For 10 crystals that contain oxygen, we calculated maximum atomic spin moment and formation energy with PBE, using GPAW. The results are given in the following table. Only the mean atomic mass is not a calculated quantity here. It is fixed by the formula.

```
crystal,structure,mean atomic mass (u),max. spin moment of an atom (μB),formation energy (eV/atom)
HfTiTa2O8,Cmm2,59.7,0.832,-2.896
CrReO4,Immm,50.4,2.365,-1.724
FeNiO2,P4/mmm,36.6,3.688,-0.651
CaCdFe4O8,R3m,36.0,3.500,-1.384
TiNbO4,P2_1,34.1,0.320,-2.756
BaFe2P2O8,P-1,33.8,3.521,-2.060
CaFe4CuO8,R3m,32.5,3.494,-1.324
TiNbV2O8,Cmm2,30.9,1.407,-2.574
Ti2NbVO8,Immm,30.6,1.520,-2.742
CuSiO3,Ibam,27.9,0.645,-1.732
```

Of all entries, TiNbO4 shows the smallest maximum atomic spin moment, 0.320 μB, and FeNiO2 the largest, 3.688 μB. When the crystals are compared pairwise, the one with the larger maximum atomic spin moment mostly has the higher formation energy too. An exception is found in Ti2NbVO8 and CuSiO3. The maximum atomic spin moment is 1.520 μB for Ti2NbVO8 and 0.645 μB for CuSiO3, so Ti2NbVO8 has the larger maximum atomic spin moment, while its formation energy, -2.742 eV/atom, is lower than that of CuSiO3, -1.732 eV/atom. The mean maximum atomic spin moment is 1.181 μB for the crystals outside the group of 4 that contain iron, and 3.551 μB within that group.